Here I collect 20 crystals that contain calcium and give their elastic constant C11, formation energy, mean nearest-neighbour distance and minimum optical phonon frequency, each calculated with PET-OMAD-S using UPET.

| crystal | C11 (GPa) | formation energy (eV/atom) | mean nearest-neighbour distance (Å) | min. optical phonon at Γ (cm⁻¹) |
|---|---|---|---|---|
| CaC2 (I4/mmm) | 110.09 | 0.068 | 1.6866 | 222.1 |
| Ca2ZnH6 (I4/mmm) | 120.90 | −0.400 | 1.9640 | 99.4 |
| Ca2CdH6 (I4/mmm) | 105.91 | −0.306 | 2.0694 | −305.4 |
| Ca2HgH6 (I4/mmm) | 89.50 | −0.256 | 2.0727 | −396.6 |
| Ba2CaN2 (I4/mmm) | 62.86 | −0.373 | 2.4143 | −104.8 |
| CaSi2 (I4_1/amd) | 104.48 | −0.430 | 2.5455 | 103.8 |
| BaCaPd4P4 (I4/mmm) | 175.23 | −0.840 | 2.5559 | 70.8 |
| CaAl2Si2 (P-3m1) | 124.75 | −0.303 | 2.5995 | 120.2 |
| SrCaNCl (R3m) | 108.24 | −1.596 | 2.6030 | 116.5 |
| Ca3TlN (Pm-3m) | 84.88 | −0.726 | 2.6397 | 99.2 |
| Ca2CdCuS4 (P4/mmm) | 144.02 | −1.140 | 2.7081 | −108.3 |
| CaY2Se4 (spinel) | 55.29 | −1.875 | 2.7993 | 41.4 |
| Ca2MgSe3 (P-3m1) | 95.01 | −1.776 | 2.8387 | 89.9 |
| Ca2Mg4Bi3P (P3m1) | 71.27 | −0.633 | 2.8564 | 43.1 |
| CaSn2BiAs (P3m1) | 50.31 | −0.261 | 2.9516 | 48.0 |
| CaMg10Cd (P6/mmm) | 52.43 | 0.091 | 3.0578 | −100.1 |
| Ca2LiGe (F-43m) | 25.40 | −0.214 | 3.0995 | 104.4 |
| Ca4Cu2PbBi (R-3m) | 71.25 | −0.399 | 3.1115 | 46.9 |
| K2Ca2SbAs (P4mm) | 39.63 | −0.819 | 3.1287 | 46.1 |
| Ca4Li2PbBi (R-3m) | 57.58 | −0.486 | 3.2604 | 50.3 |

The highest elastic constant C11 in the table belongs to BaCaPd4P4, at 175.23 GPa, and the lowest to Ca2LiGe, at 25.40 GPa. As a tendency, the elastic constant C11 falls as the mean nearest-neighbour distance rises in this table. Compare Ca2CdCuS4 with Ca2HgH6. Although Ca2CdCuS4 has the larger mean nearest-neighbour distance, 2.7081 Å against 2.0727 Å, its elastic constant C11 of 144.02 GPa is higher than that of Ca2HgH6, 89.50 GPa. A further exception is Ca2MgSe3. Its mean nearest-neighbour distance is larger than that of Ba2CaN2 (2.8387 Å against 2.4143 Å), yet its elastic constant C11 is higher (95.01 GPa against 62.86 GPa). I follow the usual convention here and write imaginary phonon frequencies as negative numbers. Any negative value in the table therefore marks a structure that is not stable in this form. Whether all of these crystals can be made is not something these calculations reveal, and some exist only on paper.